This update covers 11 films with (10-10) faces, with the work function and density of states near the Fermi level of each calculated with r2SCAN+rVV10 in VASP. Before these calculations, we relaxed all structures with PBE.

| crystal | crystal structure | film | work function (eV) | DOS within 0.2 eV of the Fermi level (states/eV per atom) |
|---|---|---|---|---|
| Ir(10-10) | hcp | 11.9 Å | 5.6 | 1.4 |
| NiAs(10-10) | NiAs type | 6.3 Å | 5.2 | 0.9 |
| NiTe2(10-10) | CdI2 type | 13.3 Å | 4.9 | 0.5 |
| MoN(10-10) | P6_3/mmc | 7.4 Å | 4.8 | 0.6 |
| TiAl3Ni2(10-10) | P-3m1 | 7.2 Å | 4.3 | 0.9 |
| Ti2CN(10-10) | R-3m | 5.2 Å | 4.1 | 0.6 |
| TaNb2N3(10-10) | P-62m | 8.9 Å | 4.1 | 0.3 |
| Hf(10-10) | – | 11 Å, Hf at the surface | 4.0 | 1.3 |
| ZrHf3(10-10) | – | 11 Å, Zr at the surface | 3.8 | 1.3 |
| Sc(10-10) | hcp | 11.5 Å | 3.7 | 1.8 |
| TiNbC2(10-10) | R-3m | 3.6 Å | 3.6 | 0.4 |

The work function and the density of states near the Fermi level don't seem to be connected in any clear way here. The work function ranges from 3.6 eV for TiNbC2(10-10) up to 5.6 eV for Ir(10-10). The 3 crystals that contain nickel have a mean work function of 4.8 eV, compared with 4.2 eV for the rest.